The table below lists maximum shift of a host atom, defect formation energy and density of states near the Fermi level for 12 point defects in crystals that contain molybdenum. All values were calculated with PBE in Quantum ESPRESSO 7.5.

```
crystal     crystal structure                                                                     defect  max. shift of a host atom (Å)  defect formation energy (eV)  DOS within 0.4 eV of the Fermi level (states/eV per atom)
MoP                      Amm2  P interstitial, +2% biaxial strain in the (10-10) plane, cell of 33 atoms                           0.35                         4.335                                                       0.46
WMoN2                   P-6m2       Mo vacancy, +1% biaxial strain in the (0001) plane, cell of 35 atoms                           0.15                        -2.017                                                       0.47
TiMoC2                   R-3m                                                C vacancy, cell of 27 atoms                           0.13                        -0.351                                                       0.38
Ru6WMo                  P-6m2                           W-on-Ru antisite (site 2 of 2), cell of 24 atoms                           0.11                         0.417                                                       0.92
GaMo6Sb                  Pm-3                                               Sb vacancy, cell of 31 atoms                           0.11                         1.871                                                       0.54
VWMo2Si8                I-4m2             Si vacancy (next to 2 Mo, 5 Si, 2 V and 1 W), cell of 23 atoms                           0.10                         2.903                                                       0.46
WMoSi3Ge                 P4mm                                        Ge-on-Mo antisite, cell of 24 atoms                           0.10                         5.120                                                       0.31
Ta2Mo2CN3                P3m1                          Mo-on-Ta antisite (next to 6 N), cell of 32 atoms                           0.08                         0.975                                                       0.32
TiMo3N4                 P-6m2                        N vacancy (next to 3 Mo and 3 Ti), cell of 31 atoms                           0.07                         2.724                                                       0.47
TaMoN2                  P-3m1                                                N vacancy, cell of 35 atoms                           0.02                         2.460                                                       0.41
ZrMo2             cubic Laves                                        Mo-on-Zr antisite, cell of 24 atoms                           0.02                         1.821                                                       0.72
TiNb2Mo2N5               P3m1                          Ti-on-Mo antisite (site 1 of 2), cell of 40 atoms                           0.02                        -3.406                                                       0.32
```

Here the maximum shift of a host atom and the density of states near the Fermi level appear largely unrelated. We consider neutral defects only, and their energies assume atoms are exchanged with the pure elements.